### Exercise: electron affinity, ionisation energy and minimum direct gap for a set of films that contain oxygen

We begin with a table of 15 films that contain oxygen, giving the electron affinity, ionisation energy and minimum direct gap of each as calculated with revTPSS in the program VASP. All geometries were taken from earlier relaxations with PBEsol.

| crystal | crystal structure | film | electron affinity (eV) | ionisation energy (eV) | minimum direct gap (eV) |
|---|---|---|---|---|---|
| Ba2HfO4(001) | I4/mmm | 20.0 Å | 0.707 | 3.72 | 3.192 |
| Y2O3(11-20) | P-3m1 | 7.3 Å | 1.337 | 4.28 | 3.059 |
| HfO2(001) | rutile | 4.8 Å | 1.898 | 4.68 | 2.788 |
| BaZnSO(100) | Cmcm | 9.8 Å | 2.275 | 4.53 | 2.253 |
| LiAlO2(001) | P4_12_12 | 6.3 Å | 2.299 | 6.35 | 4.048 |
| ZrHfO4(001) | P2_1/c | 8.0 Å | 2.732 | 6.34 | 3.608 |
| MgSiO3(100) | – | 10 Å, Si at the surface | 3.085 | 6.49 | 3.420 |
| TaNbO5(100) | Pmn2_1 | 5.8 Å | 3.790 | 6.13 | 2.626 |
| YTaO4(010) | P2_1/c | 7.4 Å | 3.797 | 7.43 | 3.647 |
| Si5Se2O8(0001) | – | 9 Å, Se at the surface | 3.912 | 6.59 | 2.681 |
| SiGeO4(110) | C222_1 | 10.0 Å | 4.125 | 8.11 | 4.069 |
| SiO2(0001) | – | 9 Å, O at the surface | 4.450 | 8.42 | 4.028 |
| TiO2(100) | Pbcn | 9.1 Å | 5.241 | 7.79 | 2.553 |
| HfSiO4(010) | Cmmm | 13.0 Å | 5.648 | 7.25 | 1.603 |
| GeO2(0001) | P3_121 | 5.7 Å | 5.832 | 8.20 | 2.402 |

At one end of the range of minimum direct gaps stands SiGeO4(110), with 4.069 eV. At the other end is HfSiO4(010), with 1.603 eV. Knowing the electron affinity of a crystal in this table tells us little about its minimum direct gap. The electron affinity hardly distinguishes BaZnSO(100) (2.275 eV) from LiAlO2(001) (2.299 eV), yet their minimum direct gaps differ markedly, at 2.253 eV and 4.048 eV.